**Calculated effective electron mass and Debye temperature of crystals that contain copper**

The following table contains 18 crystals that contain copper. For each, the effective electron mass and Debye temperature were computed with r2SCAN in VASP.

| crystal | electron mass (mₑ) | elastic Debye temperature (K) |
|---|---|---|
| Mg2ScCuS4 (I-42m) | 1.000 | 316 |
| CuScO2 (R-3m) | 0.703 | 459 |
| InCuO2 (R-3m) | 0.492 | 342 |
| GaCuO2 (R-3m) | 0.479 | 483 |
| GaInCu2O4 (P-3m1) | 0.471 | 392 |
| BaCu2S2 (I4/mmm) | 0.287 | 301 |
| Mg2AlCuS4 (I-42m) | 0.254 | 383 |
| Cu2HgI4 (I-42m) | 0.241 | 127 |
| Mg2InCuS4 (I-42m) | 0.229 | 314 |
| Al2CuAsSe2 (I-4m2) | 0.211 | 333 |
| CuBr (zinc blende) | 0.188 | 177 |
| Mg2AlCuSe4 (I-42m) | 0.184 | 276 |
| CuI (zinc blende) | 0.182 | 187 |
| AlCuTe2 (I-42d) | 0.138 | 252 |
| Al2CuAuSe4 (I-4) | 0.129 | 206 |
| AlCd2CuSe4 (I-4) | 0.111 | 232 |
| GaCuSe2 (I-42d) | 0.076 | 288 |
| AlCdCuHgSe4 (I-4) | 0.070 | 216 |

The highest Debye temperature in the table belongs to GaCuO2 (483 K), the lowest to Cu2HgI4 (127 K). Crystals with a larger effective electron mass tend to have a higher Debye temperature as well, although the relation is not strict.

One departure from the trend concerns Cu2HgI4 and GaCuSe2. With an effective electron mass of 0.241 mₑ, Cu2HgI4 lies above GaCuSe2 at 0.076 mₑ, but its Debye temperature, 127 K, is lower than that of GaCuSe2, 288 K. Averaged over the 4 crystals that contain oxygen, the Debye temperature is 419 K. For the others, the average is 258 K.